Calculated formation energy and minimum direct gap of crystals of two elements

The table holds formation energy and minimum direct gap for 9 crystals of two elements. The values come from PBE calculations run in CP2K. The mean atomic mass column follows directly from each formula.

\begin{tabular}{lrrrr}
\hline
crystal & structure & formation energy (eV/atom) & mean atomic mass (u) & minimum direct gap (eV) \\
\hline
Y2O3 & C2/m & -3.539 & 45.2 & 4.2 \\
InI & P6\_3/mmc & -0.604 & 120.9 & 2.1 \\
SiGe & P-3m1 & 0.046 & 50.4 & 0.6 \\
GaP & wurtzite & -0.443 & 50.3 & 1.3 \\
BSb & wurtzite & 0.416 & 66.3 & 1.4 \\
SiGe2 & Pmn2\_1 & 0.036 & 57.8 & 0.6 \\
ZrSe2 & Pca2\_1 & -1.239 & 83.1 & 0.8 \\
La2O3 & Ia-3 & -3.353 & 65.2 & 3.7 \\
CsI & rock salt & -1.717 & 129.9 & 3.7 \\
\hline
\end{tabular}

As a rule, a larger minimum direct gap goes with a lower formation energy, though not in every case. An exception: BSb, with minimum direct gap 1.4 eV, has a formation energy of 0.416 eV/atom, while SiGe2, with minimum direct gap 0.6 eV, has 0.036 eV/atom. So BSb has the larger minimum direct gap, but its formation energy is higher. Of all entries, BSb has the highest formation energy, at 0.416 eV/atom, and Y2O3 the lowest, at -3.539 eV/atom.